### Calculated Fermi velocity and density for crystals of space group R-3m that contain carbon

Here are 10 crystals of space group R-3m that contain carbon with their Fermi velocity and density. The values were calculated with PBE, using CP2K. The mean atomic mass is not a result of the calculations. It follows directly from the formula.

\begin{tabular}{lrrr}
\hline
crystal & mean atomic mass (u) & mean Fermi velocity (×10⁵ m/s) & density (g/cm³) \\
\hline
TiVC2 & 30.71 & 4.0 & 5.334 \\
TiCrC2 & 30.97 & 2.8 & 5.609 \\
V2CO & 32.47 & 4.0 & 5.765 \\
Nb2AlC & 56.20 & 4.1 & 6.202 \\
ZrVC2 & 41.55 & 4.0 & 6.339 \\
Nb2GeC & 67.61 & 5.1 & 7.537 \\
In2CO & 64.41 & 5.0 & 7.567 \\
TiTaC2 & 63.21 & 6.7 & 9.839 \\
Ta2C & 124.64 & 3.8 & 14.847 \\
TaWC2 & 97.20 & 7.6 & 15.052 \\
\hline
\end{tabular}

On the whole, the mean atomic mass goes up with the density: where the density is higher, the mean atomic mass is mostly higher too. An example that does not fit is TiTaC2, whose density of 9.839 g/cm³ is higher than the 7.537 g/cm³ of Nb2GeC, while its mean atomic mass, at 63.21 u, is lower than the 67.61 u of Nb2GeC. Although the atoms of Nb2GeC are heavier than those of TiTaC2, Nb2GeC is less dense. Each atom takes up more room, 14.90 Å³ against 10.67 Å³, and because density is mean atomic mass divided by volume per atom, that difference outweighs the larger mass. Of the crystals in the table, TaWC2 has the highest density (15.052 g/cm³) and TiVC2 the lowest density (5.334 g/cm³).